## Band gaps of crystals of three elements

We ran PBEsol calculations in FLEUR MaX-R8.1 on 17 crystals of three elements, and what you see in the table are the resulting band gaps. One thing to keep in mind: the structures were relaxed beforehand with a different method, HSE06. The mean atomic mass is set by the formula alone, and the calculations don't enter into it.

| crystal | band gap (eV) | mean atomic mass (u) |
|---|---|---|
| InAgO2 (R-3m) | 0.3 | 63.7 |
| InAgO2 (P6_3/mmc) | 0.3 | 63.7 |
| GePbTe2 (Pm) | 0.5 | 133.8 |
| Li9BiSb2 (Immm) | 0.6 | 42.9 |
| ScAgS2 (P-42_1m) | 0.7 | 54.2 |
| Si2GeC (Cm) | 0.8 | 35.2 |
| YAgS2 (P-42_1m) | 1.2 | 65.2 |
| Al3InP4 (Amm2) | 1.3 | 40.0 |
| KNbO3 (P4mm) | 1.6 | 36.0 |
| NaNbO3 (P4mm) | 1.7 | 32.8 |
| Ti3SnO8 (Immm) | 1.8 | 32.5 |
| Sr3MgO4 (Pm-3m) | 2.1 | 43.9 |
| ScAgO2 (R-3m) | 2.1 | 46.2 |
| CaMg2Se3 (P-3m1) | 2.3 | 54.3 |
| LaCuO2 (R-3m) | 2.5 | 58.6 |
| CaMg2S3 (P-3m1) | 2.7 | 30.8 |
| CaPb3F8 (Pm-3m) | 4.5 | 67.8 |

Averaged over the 3 crystals that contain calcium, the band gap is 3.2 eV, while the others come to 1.2 eV. If you try to match band gap against mean atomic mass, nothing systematic comes out here.